For this exercise we take 16 films with (11-20) faces and tabulate their electron affinity, surface energy and minimum direct gap. Every value was calculated with PBEsol, using VASP 6.6.1.

```
crystal,crystal structure,film,electron affinity (eV),surface energy (J/m²),minimum direct gap (eV)
CuAgI2(11-20),P3m1,8.6 Å,3.5,0.09,1.559
TlAgSe2(11-20),R3m,4.3 Å,4.6,0.21,0.960
Na4TlBrCl4(11-20),R-3m,8.1 Å,2.3,0.27,3.504
GeSe(11-20),R3m,9.8 Å,4.2,0.39,0.733
AgBiS2(11-20),R-3m,6.2 Å,4.5,0.39,0.703
Ga2BiAs(11-20),R3m,8.5 Å,3.9,0.42,0.606
AlAgS2(11-20),P3m1,8.7 Å,4.4,0.44,1.434
ZnCd2HgO4(11-20),P3m1,8.7 Å,5.1,0.55,0.618
GaInP2(11-20),P3m1,8.0 Å,3.8,0.61,1.778
AlBP2(11-20),P3m1,7.0 Å,4.1,0.68,1.127
In2CS(11-20),P3m1,3.8 Å,4.1,0.70,1.498
LaSeF(11-20),P6_3/mmc,8.4 Å,3.0,0.77,1.969
Al2AsP(11-20),P3m1,11.8 Å,4.0,0.79,1.553
Al3As2P(11-20),P3m1,7.9 Å,4.4,0.84,1.337
MgZn3O4(11-20),P3m1,6.5 Å,4.2,1.14,1.785
AlN(11-20),wurtzite,9.4 Å,2.9,2.43,3.011
```

The electron affinity and the minimum direct gap broadly move in opposite directions: the crystals with a larger electron affinity are, for the most part, those with a smaller minimum direct gap. Compare AlAgS2(11-20) with Ga2BiAs(11-20): AlAgS2(11-20) has the larger electron affinity, 4.4 eV as against 3.9 eV, and yet its minimum direct gap (1.434 eV) is larger than that of Ga2BiAs(11-20) (0.606 eV). Of all the crystals listed, Na4TlBrCl4(11-20) has the largest minimum direct gap (3.504 eV) and Ga2BiAs(11-20) the smallest (0.606 eV).